The densities of states near the Fermi level of crystals that contain titanium

Calculations with PBEsol in CP2K 2026.2 provide the densities of states near the Fermi level of 10 crystals that contain titanium, which are set out in the table below. The calculations start from crystal structures that had already been relaxed with r2SCAN. The column of mean atomic masses stands apart from the rest, as these values follow from the formula rather than from the calculations.

| crystal | mean atomic mass (u) | DOS within 0.2 eV of the Fermi level (states/eV per atom) |
|---|---|---|
| Ti2W5 (Fmmm) | 145 | 0.896 |
| Ti2TaMo3 (P4/mmm) | 94 | 1.535 |
| TiCu2W (P4mm) | 90 | 1.102 |
| TiRuGe (P-62m) | 74 | 0.629 |
| Sr2Ti2Sb2OF2 (I4/mmm) | 63 | 0.414 |
| HfTi2N3 (P-3m1) | 53 | 0.355 |
| Ti2Al5Ru (P4/mmm) | 41 | 0.844 |
| ZrTi2VN4 (P4/mmm) | 37 | 0.516 |
| TiNiSi4 (R-3m) | 36 | 0.350 |
| TiCoN2 (P3m1) | 34 | 0.495 |

As a rough tendency, rather than a strict rule, the mean atomic mass is higher for those crystals whose density of states near the Fermi level is higher. An exception can be seen in Ti2Al5Ru compared with Sr2Ti2Sb2OF2, since Ti2Al5Ru has a higher density of states near the Fermi level (0.844 states/eV per atom as opposed to 0.414 states/eV per atom) but a lower mean atomic mass (41 u as opposed to 63 u). Of all the crystals listed, Ti2TaMo3 shows the highest density of states near the Fermi level (1.535 states/eV per atom), while the lowest density of states near the Fermi level belongs to TiNiSi4 (0.350 states/eV per atom).